Computed surface energy, electron affinity and minimum direct gap for films that contain aluminium

For 8 films that contain aluminium, the table gives the surface energy, electron affinity and minimum direct gap. These are calculated values, obtained with r2SCAN+D3(BJ)-ATM in the unnamed plane-wave code.

```
crystal           crystal structure    film  surface energy (J/m²)  electron affinity (eV)  minimum direct gap (eV)
AlCuSe2(110)                  I-42d   6.0 Å                  0.553                     4.8                    1.137
AlInSbAs(11-20)                P3m1  15.3 Å                  0.631                     4.1                    1.008
Al3InBAs5(11-20)                R3m   3.9 Å                  0.569                     3.7                    1.932
Al6As5P(10-10)                 P31m  18.1 Å                  0.915                     3.7                    2.010
ZnAlNO(100)                  Pca2_1   8.2 Å                  1.871                     3.5                    2.342
TaAlO4(001)                    C2/m   6.1 Å                  1.038                     2.3                    4.887
LaAlO3(11-20)                  R-3c  10.7 Å                  1.706                     2.2                    4.273
Al2O3(100)                     C2/m   5.8 Å                  0.897                     2.1                    5.248
```

- In general, crystals with a larger electron affinity have a smaller minimum direct gap, although the relation is only approximate.
- Compare AlCuSe2(110) and AlInSbAs(11-20). The electron affinity is larger for AlCuSe2(110) (4.8 eV against 4.1 eV), but the minimum direct gap of AlCuSe2(110) is larger (1.137 eV against 1.008 eV), contrary to the trend.
- The mean electron affinity is 2.5 eV for the 4 crystals that contain oxygen and 4.1 eV for all others.
- In this table, AlCuSe2(110) has the largest electron affinity, at 4.8 eV, and Al2O3(100) the smallest, at 2.1 eV.